## Table of shear modulus, Poisson's ratio and bulk modulus for crystals of space group Cm

Each row of the table is one of 12 crystals of space group Cm, with its shear modulus, Poisson's ratio and bulk modulus as obtained from PET-MAD-S 1.6 calculations in UPET.

```
crystal	shear modulus (GPa)	Poisson's ratio	bulk modulus (GPa)
Al2GaAu3Te6	14.52	0.364	48.6
Zn3Cd2PbSe6	17.62	0.320	42.9
Zn3HgTe2Se2	20.96	0.314	49.2
AlGa4In2AuSb8	21.25	0.313	49.8
GaIn4Sb5	22.46	0.281	43.7
Mg10AlIn3	23.12	0.273	43.2
AlGa2In3Sb6	23.93	0.275	45.2
Al2Ga2InAs5	37.06	0.257	63.8
Ga5SbAs3P	40.30	0.234	62.3
Ga6As3P2N	48.59	0.244	78.8
Si11Ge	54.70	0.237	85.6
W4MoN5	127.94	0.330	333.2
```

The bulk modulus ranges from 42.9 GPa for Zn3Cd2PbSe6 to 333.2 GPa for W4MoN5. The shear modulus mostly follows the bulk modulus, so that a higher bulk modulus tends to come with a higher shear modulus. Mg10AlIn3 and Al2GaAu3Te6 are one counterexample. The bulk modulus of Al2GaAu3Te6 (48.6 GPa) is higher than that of Mg10AlIn3 (43.2 GPa), but the shear modulus of Al2GaAu3Te6 (14.52 GPa) is lower than that of Mg10AlIn3 (23.12 GPa).